Point defects in crystals that contain oxygen: defect formation energy, maximum shift of a host atom and outward shift of the neighbours

Listed are 12 point defects in crystals that contain oxygen. For each, defect formation energy, maximum shift of a host atom and outward shift of the neighbours were calculated with SevenNet-l3i5, using SevenNet 0.13.0.

| crystal | crystal structure | defect | defect formation energy (eV) | max. shift of a host atom (Å) | mean outward shift of neighbours (Å) |
|---|---|---|---|---|---|
| Zr2SiGeO8 | I-4 | Zr vacancy (site 2 of 2), cell of 23 atoms | 15.990 | 0.465 | 0.217 |
| AlGaO3 | R3c | Al vacancy, cell of 39 atoms | 11.648 | 0.239 | 0.163 |
| Al3GaO6 | Cm | O vacancy (site 2 of 6), cell of 29 atoms | 7.125 | 0.282 | −0.096 |
| Ba2TiRuO6 | P4/mmm | Ru-on-Ti antisite, cell of 40 atoms | 6.781 | 0.028 | 0.021 |
| Ti4Bi2O11 | C2/m | Bi vacancy, cell of 33 atoms | 5.773 | 0.336 | 0.247 |
| K2TaNbO6 | Pm | O vacancy (site 1 of 5), cell of 29 atoms | 5.082 | 0.216 | 0.116 |
| MgZnO2 | P3m1 | Zn vacancy (site 1 of 3), cell of 47 atoms | 4.024 | 0.122 | 0.093 |
| RhO2 | P4_2/mnm | O vacancy, cell of 23 atoms | 2.350 | 0.067 | 0.038 |
| AlInCu2O4 | P-3m1 | Cu-on-In antisite, cell of 32 atoms | 2.161 | 0.084 | −0.083 |
| MgO | R-3m | O vacancy, −2.4% biaxial strain in the (111) plane, cell of 31 atoms | 1.757 | 0.012 | 0.011 |
| IrO2 | P4_2/mnm | Ir vacancy, +0.75% biaxial strain in the (001) plane, cell of 23 atoms | 0.800 | 0.165 | 0.113 |
| MgZn5O6 | P3m1 | Mg-on-Zn antisite (site 5 of 5), cell of 36 atoms | −2.388 | 0.017 | −0.016 |

Of all entries, the Zr vacancy in Zr2SiGeO8 has the largest maximum shift of a host atom, at 0.465 Å, and the O vacancy in MgO the smallest, at 0.012 Å. The data show a general tendency for maximum shift of a host atom to increase as defect formation energy increases. The tendency does not hold for the Ru-on-Ti antisite in Ba2TiRuO6 compared with the Ir vacancy in IrO2. Although the Ru-on-Ti antisite in Ba2TiRuO6 has the higher defect formation energy (6.781 eV, against 0.800 eV for the Ir vacancy in IrO2), its maximum shift of a host atom of 0.028 Å is smaller than the 0.165 Å of the Ir vacancy in IrO2. Crystals that contain magnesium (3 entries) have a mean maximum shift of a host atom of 0.050 Å, the others one of 0.209 Å. Each defect is neutral, and its energy is computed for atoms exchanged with the pure elements.